# Crystals that contain niobium: volume per atom and density

We calculated the volume per atom and density of 8 crystals that contain niobium with PBE, using the unnamed code. The table shows the results. The mean atomic mass in the table is not a calculated result but follows directly from the formula.

```json
[
  {"crystal": "NbN", "structure": "rock salt", "volume per atom (Å³)": 10.8, "density (g/cm³)": 8.22, "mean atomic mass (u)": 53.46},
  {"crystal": "Nb2H3", "structure": "R-3m", "volume per atom (Å³)": 11.4, "density (g/cm³)": 5.50, "mean atomic mass (u)": 37.77},
  {"crystal": "MgNb2O5", "structure": "Cmcm", "volume per atom (Å³)": 12.5, "density (g/cm³)": 4.80, "mean atomic mass (u)": 36.26},
  {"crystal": "NbInS4", "structure": "P6/mmm", "volume per atom (Å³)": 17.8, "density (g/cm³)": 5.21, "mean atomic mass (u)": 55.99},
  {"crystal": "NbAs", "structure": "P6/mmm", "volume per atom (Å³)": 19.3, "density (g/cm³)": 7.22, "mean atomic mass (u)": 83.91},
  {"crystal": "NbAl2", "structure": "P4/mmm", "volume per atom (Å³)": 21.4, "density (g/cm³)": 3.80, "mean atomic mass (u)": 48.96},
  {"crystal": "TaNb3F2", "structure": "P6/mmm", "volume per atom (Å³)": 27.3, "density (g/cm³)": 5.04, "mean atomic mass (u)": 82.94},
  {"crystal": "YNbTl", "structure": "P4/mmm", "volume per atom (Å³)": 32.9, "density (g/cm³)": 6.49, "mean atomic mass (u)": 128.73}
]
```

Crystals with a larger volume per atom mostly have a higher mean atomic mass as well. An exception is MgNb2O5, whose volume per atom of 12.5 Å³ is larger than that of NbN (10.8 Å³), while its mean atomic mass, 36.26 u, is lower than that of NbN, 53.46 u.

Compared with measurements, PBE usually gives slightly larger volumes and therefore slightly lower densities.